## Calculated formation energy and mean nearest-neighbour distance of crystals that contain nickel

This table covers 9 crystals that contain nickel. For each it gives formation energy and mean nearest-neighbour distance, as calculated with PBEsol using VASP 6.6.1.

```
crystal	formation energy (eV/atom)	mean nearest-neighbour distance (Å)
NiAg11Sn3Sb (Pm)	-0.01	2.8395
LaZnNi4 (P-6m2)	-0.33	2.5018
VNiCu (Imm2)	-0.09	2.4845
CrFeNi2 (Pmmm)	0.01	2.4271
NiCu3 (Cmme)	0.05	2.4182
HfVNiPt5Si8 (Pm)	-0.60	2.4106
Ni6Pt2Si3Ge (P3m1)	-0.50	2.3709
Ni6AsP2 (P-6)	-0.49	2.2711
NiO2 (I4/m)	-0.75	1.8420
```

NiCu3 has the highest formation energy in the table, 0.05 eV/atom. NiO2 has the lowest formation energy, −0.75 eV/atom. Crystals with a higher formation energy mostly have a larger mean nearest-neighbour distance too. This does not hold for NiCu3 and LaZnNi4. NiCu3 has the higher formation energy of the two, 0.05 eV/atom against −0.33 eV/atom. Its mean nearest-neighbour distance of 2.4182 Å is smaller than the 2.5018 Å of LaZnNi4.